The table below lists the calculated outward shift of the neighbours and maximum shift of a host atom of 10 sulfur vacancies, obtained with PBEsol in VASP.

| crystal | crystal structure | defect | mean outward shift of neighbours (Å) | max. shift of a host atom (Å) |
|---|---|---|---|---|
| Zn4SeS3 | P3m1 | S vacancy (site 2 of 3), cell of 31 atoms | −0.190 | 0.65 |
| Cd2TeS | R3m | S vacancy (site 1 of 2), cell of 31 atoms | −0.211 | 1.01 |
| WS2 | – | S vacancy, sheet, cell of 35 atoms | −0.024 | 0.08 |
| HfSeS | – | S vacancy, sheet, cell of 35 atoms | 0.446 | 0.45 |
| NiSbS | P2_13 | S vacancy, cell of 23 atoms | −0.058 | 0.47 |
| Pt3Se4S2 | C2/m | S vacancy, cell of 26 atoms | 0.020 | 0.12 |
| ZnS | P6_3mc | S vacancy (site 2 of 2), cell of 31 atoms | −0.207 | 0.55 |
| TaPbS2 | P6_3/mmc | S vacancy, cell of 31 atoms | −0.095 | 1.50 |
| CuS | P6_3/mmc | S vacancy (5-fold site), cell of 35 atoms | −0.444 | 0.57 |
| NbS2 | – | S vacancy, sheet, cell of 35 atoms | 0.232 | 0.54 |

The outward shift of the neighbours ranges from −0.444 Å for the S vacancy in CuS up to 0.446 Å for the S vacancy in HfSeS. As a rule, though not without exceptions, a larger outward shift of the neighbours goes with a smaller maximum shift of a host atom in this table. The S vacancy in TaPbS2 runs against this trend. Its outward shift of the neighbours is larger than that of the S vacancy in CuS (−0.095 Å against −0.444 Å), yet its maximum shift of a host atom is larger (1.50 Å against 0.57 Å).